Degree of spin polarisation near the Fermi level, transverse speed of sound and net spin moment per atom across crystals that contain nickel

Here we have 7 crystals that contain nickel. For each one, the degree of spin polarisation near the Fermi level, transverse speed of sound and net spin moment per atom were calculated with PBEsol in VASP.

\begin{tabular}{lrrr}
\hline
crystal & degree of spin polarisation (\%) & transverse speed of sound (km/s) & net moment per atom (μB) \\
\hline
Fe2Ni3Pt (P4/mmm) & 53.48 & 2.88 & 1.227 \\
Mg3NiO4 (Pm-3m) & 4.08 & 5.09 & 0.000 \\
CoNi2Pt3 (P4/mmm) & 48.72 & 2.61 & 0.698 \\
Fe3Ni (Fm-3m) & 63.10 & 3.12 & 2.110 \\
Co3Ni2Ru (Pmmm) & 30.79 & 3.29 & 0.950 \\
Ni3Au (Cu3Au type) & 78.17 & 2.49 & 0.401 \\
Co2NiAg (P4/mmm) & 78.58 & 2.87 & 0.996 \\
\hline
\end{tabular}

The degree of spin polarisation near the Fermi level and the transverse speed of sound tend to go opposite ways. A higher degree of spin polarisation near the Fermi level usually comes with a lower transverse speed of sound. There can be exceptions. Compare Fe3Ni with CoNi2Pt3. The degree of spin polarisation near the Fermi level is 63.10 % for Fe3Ni and 48.72 % for CoNi2Pt3. The transverse speed of sound is 3.12 km/s for Fe3Ni and 2.61 km/s for CoNi2Pt3. So here the trend breaks, since the transverse speed of sound of Fe3Ni is higher. Mg3NiO4 has the highest transverse speed of sound here, 5.09 km/s. Ni3Au has the lowest, 2.49 km/s.